This table contains exciton binding energy and energy of the first bright exciton of 7 crystals that contain vanadium, computed at the HSE06+BSE level with VASP 6.6.1. The geometries used here were obtained from an earlier relaxation with HSE06. The mean atomic mass was obtained from the formula, not from the calculations.

```
crystal,binding energy of the lowest direct exciton (eV),first bright exciton (eV),mean atomic mass (u)
VCuO3 (R-3),0.2,1.635,32.50
V2Zn2O7 (C2/m),1.2,2.950,31.33
BiVO4 (I4_1/amd),0.5,3.376,53.99
Ca3NbVO8 (Cm),2.0,3.789,30.16
YVO4 (I4_1/a),1.0,3.856,33.97
Ca3V2O8 (C2/m),1.8,4.001,26.93
YVO4 (I4_1/amd),1.1,4.043,33.97
```

Ca3NbVO8 shows the largest exciton binding energy of the table and VCuO3 the smallest. Crystals with a larger exciton binding energy mostly have a lower mean atomic mass. One exception is given by YVO4 (I4_1/a) and VCuO3, with values of exciton binding energy of 1.0 eV and 0.2 eV and values of mean atomic mass of 33.97 u and 32.50 u. Here the crystal with the larger exciton binding energy, YVO4 (I4_1/a), has the higher mean atomic mass.